Calculated with MACE-MPA-0 in MACE, the shear modulus, density and elastic constant C44 of 13 crystals that contain scandium are collected in the table below. It remains open from calculations of this kind whether all these crystals can be made, since some exist only on paper.

| crystal | structure | shear modulus (GPa) | density (g/cm³) | C44 (GPa) |
|---|---|---|---|---|
| LuScAl2O6 | P4/mmm | 131.05 | 6.3 | 116.89 |
| ScAlO3 | R3c | 102.81 | 4.0 | 101.47 |
| LuScAl2O6 | P-3m1 | 97.77 | 5.6 | 141.76 |
| NaScZr2O6 | Fm-3m | 70.12 | 4.0 | 47.23 |
| ScIn3O6 | R3 | 64.80 | 6.2 | 63.55 |
| Sc3BiO6 | R3 | 64.00 | 5.6 | 64.22 |
| ScGa4InN6 | P3m1 | 56.62 | 5.6 | 33.44 |
| ScFe2BiO6 | R3 | 54.26 | 6.3 | 51.08 |
| Y2Sc2O | P4/mmm | 46.94 | 4.3 | 66.60 |
| Sc2AgAu | Heusler | 36.47 | 8.2 | 46.00 |
| Sc2SeO2 | I4/mmm | 30.02 | 4.5 | 4.16 |
| ScAlGaInS6 | R3 | 27.86 | 3.7 | 23.67 |
| ScIn3 | Cu3Au type | 25.28 | 6.9 | 29.17 |

The highest density in the table belongs to Sc2AgAu (8.2 g/cm³), the lowest to ScAlGaInS6 (3.7 g/cm³). Across this set, the density does not follow the shear modulus in any clear way.